We report here the net spin moments per atom of 14 crystals of space group R-3m, as calculated at the r2SCAN level in the unnamed code. Prior to these calculations, all structures were relaxed with PBEsol. The column for mean atomic mass requires no calculation, since it is fixed by the formula of each crystal.

```
crystal	net moment per atom (μB)	mean atomic mass (u)
MgCoO2	0.750	28.8
K4MoPbCl12	0.109	49.2
CdCoO2	0.755	50.8
Al2Co3Cu3	0.485	52.7
Mn2GaCo4Si	1.136	55.4
Fe2Ni5	1.294	57.9
MnCoNi6	1.165	58.3
Rb4MoPbCl12	0.110	59.5
Mn2GaCo4Ge	1.152	61.0
In2Co3O2	0.122	62.6
Cs4MoPbCl12	0.109	70.0
CoNi6Pt	0.777	75.8
CoW	0.732	121.4
FePt	0.000	125.5
```

The data show no consistent trend linking the mean atomic mass to the net spin moment per atom. Crystals that contain manganese, of which there are 3, show a mean net spin moment per atom of 1.151 μB, against 0.477 μB for the rest of the table. Values of the net spin moment per atom range from 0.000 μB for FePt to 1.294 μB for Fe2Ni5. The net spin moment per atom does not follow a single direction in the series K4MoPbCl12 0.109 μB, Rb4MoPbCl12 0.110 μB, Cs4MoPbCl12 0.109 μB, although all other elements are kept the same.